The table covers 9 point defects in crystals that contain oxygen. Its columns give the distance to the site's neighbours and change in volume per atom, as calculated with HSE06 in VASP.

```
crystal  crystal structure                      defect  mean distance to neighbours (Å)  change in volume (%)
GeO2                P3_121                    16.7% Se                            2.306                 20.52
AlAgO2            P6_3/mmc                     6.25% S                            2.258                  4.21
Bi2TeO2             I4/mmm                      25% Sb                            2.130                 −0.56
ZrO2                P2_1/c  Ni-doped, cell of 24 atoms                            2.081                 −2.64
ZnO            zinc blende                     6.25% H                            2.067                  0.94
Ta2O5                 Cmmm                      25% Bi                            2.059                  3.40
WO3                 P4/nmm                    12.5% Ti                            1.899                  0.01
YVO4              I4_1/amd                    16.7% Ta                            1.835                  1.84
ZnSiO3                 R3m                     16.7% N                            1.811                  1.04
```

The smallest distance to the site's neighbours is found for ZnSiO3 with 16.7% N, with 1.811 Å. The largest is found for GeO2 with 16.7% Se, with 2.306 Å. In this table, the distance to the site's neighbours and the change in volume per atom show no clear relation.